### Table of mean nearest-neighbour distance and density of states near the Fermi level for crystals that contain nitrogen

Values of mean nearest-neighbour distance and density of states near the Fermi level are given for 11 crystals that contain nitrogen. They were obtained from PBEsol calculations run in VASP.

```
crystal       structure  mean nearest-neighbour distance (Å)  DOS within 0.2 eV of the Fermi level (states/eV per atom)
V2Ni2N           P4/mmm                                 2.03                                                      1.093
V5CN4              R-3m                                 2.03                                                      0.776
Ag3IrN            Pm-3m                                 2.25                                                      0.775
Nb3V2N5          I4/mmm                                 2.10                                                      0.675
Hf2Mo3N5         I4/mmm                                 2.13                                                      0.463
ZrW2MoN4           P3m1                                 2.17                                                      0.361
ZrCrN2           P4/mmm                                 2.18                                                      0.354
ZrN         zinc blende                                 2.13                                                      0.354
HfTi3C2N2          Pmmm                                 2.14                                                      0.284
In4As2PN            R3m                                 2.43                                                      0.095
Ga3In2As4N          R3m                                 2.34                                                      0.092
```

Crystals with a larger mean nearest-neighbour distance tend to have a lower density of states near the Fermi level. An exception is Ag3IrN: its mean nearest-neighbour distance is larger than that of ZrN (2.25 Å against 2.13 Å), yet its density of states near the Fermi level is higher (0.775 states/eV per atom against 0.354 states/eV per atom).